We calculate the change in volume per atom and distance to the site's neighbours of 15 point defects in crystals that contain hafnium. We use rev-vdW-DF2 and run the calculations in VASP. The table below shows the results.

| crystal | crystal structure | defect | change in volume (%) | mean distance to neighbours (Å) |
|---|---|---|---|---|
| Hf2SeS3 | P3m1 | As-doped, cell of 24 atoms | −0.906 | 2.6910 |
| ZrHfTeSe3 | P3m1 | As-doped, cell of 24 atoms | −1.927 | 2.6735 |
| HfMoTe2S2 | P-6m2 | 12.5% Bi | 0.602 | 3.2576 |
| ZrHf4Se10 | P-3m1 | 3.33% Sb | −0.309 | 2.8891 |
| HfReSe2S2 | P-6m2 | As-doped, +2.4% biaxial strain in the (0001) plane, cell of 24 atoms | −0.852 | 2.6641 |
| ZrHf2Se4S2 | P3m1 | Sc-doped, cell of 36 atoms | −1.035 | 2.6328 |
| Hf2TiS6 | P-3m1 | 12.5% In | −0.269 | 2.6071 |
| HfTe2 | CdI2 type | 11.1% Ta, −2.4% biaxial strain in the (0001) plane | −0.297 | 2.8245 |
| HfTaTe4 | P2/m | 6.25% I | 1.616 | 2.9783 |
| ZrHfTi2Se8 | P3m1 | 12.5% P | −2.248 | 2.4842 |
| Hf2Se3S | P3m1 | Ta-doped, cell of 24 atoms | −1.918 | 2.5640 |
| HfTeSe | P-6m2 | 25% Sb, −0.5% biaxial strain in the (0001) plane | 0.023 | 2.8406 |
| ZrHf2Se3S3 | P3m1 | Br-doped, cell of 36 atoms | 0.696 | 2.7955 |
| HfTiSe4 | P-3m1 | 25% Cl | −3.768 | 2.6221 |
| Hf2Mo2Te3Se5 | P3m1 | 6.67% I | 1.274 | 2.7919 |

The change in volume per atom and the distance to the site's neighbours tend to rise together. A larger change in volume per atom usually goes with a larger distance to the site's neighbours. An exception is Hf2TiS6 with 12.5% In against As-doped Hf2SeS3: Hf2TiS6 with 12.5% In has the larger change in volume per atom of the two (−0.269 % against −0.906 %), yet its distance to the site's neighbours of 2.6071 Å is smaller than that of As-doped Hf2SeS3 (2.6910 Å). The 6 crystals that contain tellurium have a mean distance to the site's neighbours of 2.8944 Å. The others have a mean of 2.6611 Å. ZrHfTi2Se8 with 12.5% P shows the smallest distance to the site's neighbours, 2.4842 Å. HfMoTe2S2 with 12.5% Bi shows the largest, 3.2576 Å.